I run PBE0@PBE calculations in GPAW 26.7.0 for 11 crystals of space group Pmc2_1, and the table shows the resulting band gaps. I relaxed the crystal structures beforehand with PBEsol, a different method from the one behind these values. Unlike the other columns, the mean atomic mass follows directly from the formula.

```
crystal  band gap (eV)  mean atomic mass (u)
GeSnSeS            1.7                 75.59
GaAlN2             5.0                 31.18
ZnCdSeS            2.8                 72.21
ZnGeN2             3.4                 41.51
GaAlP2             2.8                 39.66
AlGaAsP            2.8                 50.65
WSnO5              3.0                 54.65
ZnCdTe2            2.5                108.25
Zn2SeS             3.6                 60.45
GePbSeS            1.8                 97.72
MgZnO2             4.6                 30.42
```

I see a tendency for the mean atomic mass to be lower in crystals whose band gap is larger. Zn2SeS and GaAlP2 go against this: Zn2SeS has the larger band gap (3.6 eV against 2.8 eV), yet its mean atomic mass is higher, 60.45 u against 39.66 u. Averaged over the crystals that contain germanium, 3 in all, the band gap is 2.3 eV. For the rest it is 3.4 eV. GeSnSeS has the smallest band gap, 1.7 eV, and GaAlN2 the largest, 5.0 eV.